# Computed data for crystals of three elements: Young's modulus, bulk modulus and density

We calculated the Young's modulus, bulk modulus and density of 19 crystals of three elements with PET-MAD-S 1.6+D3(BJ) in UPET. The table collects the results.

| crystal | Young's modulus (GPa) | bulk modulus (GPa) | density (g/cm³) |
|---|---|---|---|
| KNaSe (P4/nmm) | 28.18 | 22.03 | 2.6 |
| YSc2F9 (P-3m1) | 97.13 | 89.61 | 2.7 |
| Rb8SeS3 (Pm-3m) | 19.60 | 18.03 | 3.1 |
| Sc4GaN5 (R3m) | 134.94 | 147.36 | 3.9 |
| ZrSnS4 (P2/m) | 53.98 | 35.37 | 4.1 |
| I3ClF12 (Cm) | 20.36 | 20.48 | 4.1 |
| AlIn7S8 (Cm) | 44.92 | 33.94 | 4.4 |
| Y5AlAs6 (P-6m2) | 44.14 | 61.56 | 4.4 |
| BaSrF4 (P4/nmm) | 81.71 | 68.09 | 4.7 |
| Ga2HgS4 (Ama2) | 51.87 | 44.67 | 4.9 |
| YSc2N3 (P-3m1) | 349.74 | 176.20 | 5.0 |
| AlGa4As5 (I-4) | 102.28 | 68.16 | 5.0 |
| Mg3Cd5Te8 (Amm2) | 32.05 | 38.91 | 5.1 |
| AlIn4As5 (R3m) | 70.24 | 60.68 | 5.3 |
| HfTiI8 (P2) | 20.28 | 12.61 | 5.3 |
| GaIn2Se3 (P1) | 42.94 | 30.54 | 5.4 |
| AlIn7Te8 (Cm) | 33.97 | 24.51 | 5.5 |
| Mo2TeSe3 (Pmc2_1) | 81.09 | 42.12 | 7.0 |
| TaRuBi (half-Heusler) | 154.52 | 190.01 | 13.6 |

The Young's modulus and the density show no clear relation in this table. The density ranges from 2.6 g/cm³ for KNaSe to 13.6 g/cm³ for TaRuBi.